### Films with (100) faces, calculated surface energy and mean nearest-neighbour distance

The table below gives the surface energy and mean nearest-neighbour distance of 8 films with (100) faces, which I calculated with SevenNet-l3i5 in SevenNet 0.13.0.

| crystal | crystal structure | film | surface energy (J/m²) | mean nearest-neighbour distance (Å) |
|---|---|---|---|---|
| Pb3TeSe2(100) | Immm | 6.4 Å | 0.09 | 2.908 |
| Cd3TeSeS(100) | Imm2 | 8.9 Å | 0.24 | 2.610 |
| SnO2(100) | I4/m | 5.4 Å | 0.79 | 2.051 |
| TiRuO4(100) | Cmmm | 6.4 Å | 0.80 | 1.899 |
| YScO3(100) | C2/m | 11.6 Å | 0.84 | 2.137 |
| La2AlGaO6(100) | I4/m | 10.8 Å | 1.01 | 2.003 |
| ScZrTaO6(100) | P4_2nm | 9.6 Å | 1.04 | 1.977 |
| RhO2(100) | rutile | 11.2 Å | 1.45 | 1.953 |

The mean nearest-neighbour distance is largest for Pb3TeSe2(100) and smallest for TiRuO4(100). As a rule, a higher surface energy goes with a smaller mean nearest-neighbour distance here, with some exceptions. La2AlGaO6(100) goes against this. Its surface energy is higher than that of TiRuO4(100) (1.01 J/m² against 0.80 J/m²), yet its mean nearest-neighbour distance is larger (2.003 Å against 1.899 Å).